### Crystals of space group Fm-3m: Fermi velocity and formation energy

For 7 crystals of space group Fm-3m, the Fermi velocity and formation energy are given in the following table. The values were obtained from calculations with PBE in CP2K.

| crystal | mean Fermi velocity (×10⁵ m/s) | formation energy (eV/atom) |
|---|---|---|
| AlW3 | 4.58 | 0.164 |
| Hf3Sn | 2.09 | 0.026 |
| Ti3Sn | 2.15 | -0.162 |
| Zr3Sn | 2.18 | -0.194 |
| YAg3 | 6.07 | -0.232 |
| YCd3 | 8.24 | -0.286 |
| Li3Pt | 6.36 | -0.416 |

The highest Fermi velocity in the table is found for YCd3 (8.24 ×10⁵ m/s), and the lowest Fermi velocity for Hf3Sn (2.09 ×10⁵ m/s). It can be seen that Fermi velocity and formation energy mostly run in opposite directions: the crystals with a higher Fermi velocity usually have a lower formation energy. An exception to this tendency is formed by AlW3 and Ti3Sn. The Fermi velocity of AlW3 is higher (4.58 ×10⁵ m/s against 2.15 ×10⁵ m/s), yet its formation energy (0.164 eV/atom) is higher than that of Ti3Sn (-0.162 eV/atom). A single element is replaced by the next one down its group in the series Ti3Sn 2.15 ×10⁵ m/s, Zr3Sn 2.18 ×10⁵ m/s, Hf3Sn 2.09 ×10⁵ m/s. Here the Fermi velocity does not change in one direction throughout.